For 11 point defects in crystals that contain cobalt, we calculated the change in volume per atom and distance to the site's neighbours with PBE as implemented in the unnamed code.

| crystal | crystal structure | defect | change in volume (%) | mean distance to neighbours (Å) |
|---|---|---|---|---|
| Co3RuSi4 | R3 | Pt-doped, cell of 32 atoms | 1.75 | 2.6632 |
| AlCo4SiO8 | F-43m | Sn-doped, cell of 28 atoms | 2.96 | 2.0861 |
| TaCo2Ir | P4/mmm | Ag-doped, cell of 32 atoms | 0.48 | 2.6850 |
| ZrCo6Ge6 | P6/mmm | Si-doped, cell of 39 atoms | −0.49 | 2.3751 |
| CoPtSi4 | R-3m | Ni-doped, cell of 24 atoms | 0.61 | 2.3819 |
| Fe3Co2Ni | P4/mmm | 11.1% Pt | 0.82 | 2.5785 |
| Ti3Co2NiSi3 | Amm2 | Hf-doped, cell of 36 atoms | 1.02 | 2.8662 |
| Fe2CoNi2 | Cm | 7.14% Mn | 0.30 | 2.5508 |
| Co3Ni2Si10 | C2/m | Au-doped, cell of 30 atoms | 3.46 | 2.5311 |
| LiCoO2 | R-3m | 6.25% Pb, +2% biaxial strain in the (0001) plane | 3.71 | 2.3061 |
| CoNi3Si4 | R3 | 6.25% Al | 0.38 | 2.5975 |

We find no clear link between the change in volume per atom and the distance to the site's neighbours in this set. Of all crystals listed, LiCoO2 with 6.25% Pb has the largest change in volume per atom (3.71 %), while Si-doped ZrCo6Ge6 has the smallest change in volume per atom (−0.49 %).